The table below lists outward shift of the neighbours and defect formation energy for 18 point defects in crystals that contain indium, all calculated with SevenNet-l3i5 in SevenNet 0.13.0.

| crystal | crystal structure | defect | mean outward shift of neighbours (Å) | defect formation energy (eV) |
|---|---|---|---|---|
| AlGaIn2O6 | R3 | Ga-on-In antisite (site 1 of 2), cell of 40 atoms | -0.111 | -0.413 |
| Al3In3AsP5 | P3m1 | In-on-Al antisite (site 3 of 3), cell of 36 atoms | 0.147 | 0.572 |
| In2Ag3BiO6 | C2/m | O vacancy (site 2 of 2), cell of 35 atoms | -0.237 | 2.942 |
| Sc3Al2InSb6 | P4mm | Al vacancy (site 1 of 2), cell of 47 atoms | 0.163 | 0.218 |
| Ga3In5N8 | P-4 | Ga-on-In antisite (site 1 of 4), cell of 32 atoms | -0.156 | -1.012 |
| Ac3In | P6_3/mmc | In vacancy, cell of 23 atoms | 0.059 | 0.677 |
| YSc4InN6 | Cmmm | In-on-Sc antisite (site 2 of 2), cell of 24 atoms | 0.044 | 4.483 |
| GaIn2As2P | P-4m2 | Ga-on-In antisite (next to 2 As and 2 P), cell of 24 atoms | -0.134 | -0.204 |
| In8As7P | R3 | P-on-As antisite (site 2 of 3), cell of 32 atoms | -0.075 | 0.059 |
| In4As2PN | Cm | N vacancy, cell of 31 atoms | -0.088 | 0.160 |
| AlIn2P2N | P3m1 | P-on-N antisite, cell of 24 atoms | 0.243 | -0.846 |
| LiInO | P4/mmm | In vacancy, cell of 23 atoms | 0.237 | 1.352 |
| Al2Ga3InAs6 | P3m1 | In-on-Al antisite (site 1 of 2), cell of 36 atoms | 0.150 | 0.574 |
| InPt5As | P4/mmm | In-on-As antisite, cell of 28 atoms | 0.061 | 0.875 |
| InAs | wurtzite | As-on-In antisite, cell of 36 atoms | -0.092 | 0.730 |
| Al2In4Sb3As3 | Cm | Sb-on-Al antisite (next to 3 As and 1 Sb), cell of 24 atoms | 0.166 | 1.369 |
| ScZnInO4 | R3m | In-on-Sc antisite, +3% biaxial strain in the (0001) plane, cell of 28 atoms | 0.047 | 4.793 |
| Al5InN6 | Cm | N vacancy (site 5 of 6), cell of 35 atoms | -0.087 | 4.031 |

Of all the crystals listed, the In-on-Sc antisite in ScZnInO4 has the highest defect formation energy (4.793 eV) and the Ga-on-In antisite in Ga3In5N8 the lowest (-1.012 eV). There is no obvious pattern connecting defect formation energy with outward shift of the neighbours in the table. Averaged over the 3 crystals that contain scandium, the defect formation energy is 3.165 eV. The others average 0.724 eV.

All defects here are neutral. Energies refer to atoms exchanged with the pure elements.